Results for crystals of three elements: band gaps

My calculations with r2SCAN in VASP gave the band gaps of the 10 crystals of three elements shown in the table. The crystal structures used here had already been relaxed with PBEsol. The mean atomic mass in the table is not a result of my calculations. It follows directly from the formula of each crystal.

| crystal | structure | band gap (eV) | mean atomic mass (u) |
|---|---|---|---|
| TaRuSb | half-Heusler | 0.8 | 134.6 |
| TiMoN | P3m1 | 0.0 | 52.6 |
| Cs2GeCl6 | Fm-3m | 2.6 | 61.2 |
| SiGe3O8 | Cmmm | 3.0 | 31.2 |
| AlBAs2 | P-4m2 | 0.9 | 46.9 |
| RbW2O6 | Fm-3m | 0.0 | 61.0 |
| B2PN | R3m | 0.4 | 16.7 |
| AlCuIr | P3m1 | 0.0 | 94.2 |
| In3Au2Pd | P3m1 | 0.0 | 140.8 |
| Si5GeC2 | Amm2 | 0.0 | 29.6 |

I could not find any clear relation between the band gap and the mean atomic mass in this table. I split the table into the 3 crystals that contain germanium and the rest. The first group has a mean band gap of 1.9 eV, the second one of 0.3 eV.